Computed net spin moment per atom and density of states at the Fermi level for crystals of four elements

I computed the net spin moment per atom and density of states at the Fermi level of 10 crystals of four elements at the AM05 level with VASP, and the table below summarizes the values. All calculations used structures that had previously been relaxed with PBE.

```
crystal     structure  net moment per atom (μB)  DOS at the Fermi level (states/eV per atom)
Mn6AlAuC2      P4/mmm                     1.139                                         0.77
AlInCo2Cu2      P-6m2                     0.310                                         0.63
GaInCo2Cu2      P-6m2                     0.332                                         0.69
InTlCo2Cu2      P-6m2                     0.401                                         0.80
Ba2TiMnO6      P4/mmm                     0.300                                         0.15
Ba2HfMnO6      P4/mmm                     0.300                                         0.17
Mn6GaAuC2      P4/mmm                     1.444                                         0.62
Ba2ZrMnO6      P4/mmm                     0.300                                         0.17
Ba2MnSnO6      P4/mmm                     0.300                                         0.19
Mn6InAuC2      P4/mmm                     1.435                                         0.72
```

- Crystals with a larger net spin moment per atom tend to have a higher density of states at the Fermi level as well, although the trend is not without exceptions.
- The tendency does not hold for Mn6GaAuC2 and InTlCo2Cu2. The net spin moment per atom of Mn6GaAuC2 is larger (1.444 μB, against 0.401 μB for InTlCo2Cu2). Its density of states at the Fermi level is lower (0.62 states/eV per atom, against 0.80 states/eV per atom).
- The net spin moment per atom shows no steady trend as one element is replaced by the next member of its group (Mn6AlAuC2 1.139 μB, Mn6GaAuC2 1.444 μB, Mn6InAuC2 1.435 μB).
- The mean net spin moment per atom is 1.339 μB among the 3 crystals that contain carbon and 0.320 μB among the others.